For 11 crystals that contain selenium, the table reports the mean nearest-neighbour distance and density of states near the Fermi level as calculated with PBE+D3(BJ) in Quantum ESPRESSO 7.5.

| crystal | mean nearest-neighbour distance (Å) | DOS within 0.2 eV of the Fermi level (states/eV per atom) |
|---|---|---|
| InSe (NiAs type) | 2.9303 | 0.3 |
| GaSe (rock salt) | 2.7248 | 0.4 |
| GaAsTeSe2 (R3m) | 2.6843 | 0.2 |
| GaTlTeSe (R3m) | 2.6811 | 0.1 |
| MgSe2 (I4/mmm) | 2.6400 | 0.4 |
| Ga2TeSe2 (R3m) | 2.6293 | 0.3 |
| Al2TeSe2 (R3m) | 2.5964 | 0.2 |
| ZnSe2 (CdI2 type) | 2.5771 | 0.7 |
| GeSe2 (CdI2 type) | 2.5731 | 0.3 |
| GaAuSeS (P-6m2) | 2.4325 | 0.4 |
| ZnSe3N (C2/m) | 2.0244 | 0.2 |

No crystal here exceeds InSe in mean nearest-neighbour distance (2.9303 Å), and none falls below ZnSe3N (2.0244 Å). No clear pattern connects the densities of states near the Fermi level in this table with the mean nearest-neighbour distances.

Such calculations do not reveal whether each of these crystals can be made. A few of them exist only on paper.